Calculations with PBE in GPAW supply the minimum direct gap, maximum zone-centre phonon frequency without LO shift, density and lattice parameter c of 9 crystals of space group R-3m that contain oxygen, and the table collects the results. It is worth remembering that PBE usually overestimates volumes slightly, so the resulting densities are slightly too low.

| crystal | minimum direct gap (eV) | max. phonon at Γ, no LO shift (cm⁻¹) | density (g/cm³) | c (Å) |
|---|---|---|---|---|
| LuTlO2 | 1.4 | 462.3 | 10.3 | 19.5529 |
| RbLuO2 | 3.3 | 471.2 | 7.2 | 19.6220 |
| InAgO2 | 0.9 | 571.6 | 6.9 | 19.0711 |
| CuRhO2 | 0.9 | 654.1 | 6.7 | 17.2421 |
| LiRhO2 | 1.3 | 486.1 | 6.0 | 14.2324 |
| AlCuO2 | 2.6 | 731.1 | 4.9 | 17.1924 |
| LiCoO2 | 1.1 | 570.2 | 4.9 | 14.0834 |
| CuScO2 | 2.3 | 670.0 | 4.5 | 17.2477 |
| LiAlO2 | 6.2 | 706.2 | 3.3 | 14.4342 |

Of all the crystals in the table, AlCuO2 has the highest maximum zone-centre phonon frequency without LO shift, at 731.1 cm⁻¹, whereas LuTlO2 has the lowest maximum zone-centre phonon frequency without LO shift, at 462.3 cm⁻¹. Crystals with a higher maximum zone-centre phonon frequency without LO shift tend to have a lower density, although this is a tendency rather than a strict rule. InAgO2 and LiRhO2 run against this tendency. InAgO2 has the higher maximum zone-centre phonon frequency without LO shift (571.6 cm⁻¹ against 486.1 cm⁻¹), while its density of 6.9 g/cm³ is higher than the 6.0 g/cm³ of LiRhO2.